## Computed net spin moment per atom, ionisation energy and electron affinity across films that contain sodium

Here are 6 films that contain sodium, with their net spin moment per atom, ionisation energy and electron affinity as calculated with PBE using GPAW 26.7.0.

```
crystal            crystal structure                    film  net moment per atom (μB)  ionisation energy (eV)  electron affinity (eV)
NaFeF3(110)                     Cmcm                   9.0 Å                      0.80                   4.041                   3.755
NaCrSe2(11-20)                  R-3m                   7.6 Å                      0.75                   4.165                   4.081
NaCr2AgSe4(11-20)                  –  8 Å, Ag at the surface                      0.75                   4.897                   4.814
Na2MnCl4(010)                   Pbam                   6.0 Å                      0.71                   5.322                   3.279
NaMnF4(001)                   P2_1/c                   5.6 Å                      0.67                   6.849                   4.546
NaCr2HgSe4(11-20)                  –  8 Å, Hg at the surface                      0.62                   5.105                   4.937
```

Looking at net spin moment per atom alone, NaFeF3(110) leads with 0.80 μB, and NaCr2HgSe4(11-20) trails with 0.62 μB. Where the net spin moment per atom is larger, the ionisation energy is mostly lower. Not every pair fits. With a net spin moment per atom of 0.71 μB, Na2MnCl4(010) is ahead of NaCr2HgSe4(11-20) at 0.62 μB, but its ionisation energy of 5.322 eV is higher than the 5.105 eV of NaCr2HgSe4(11-20).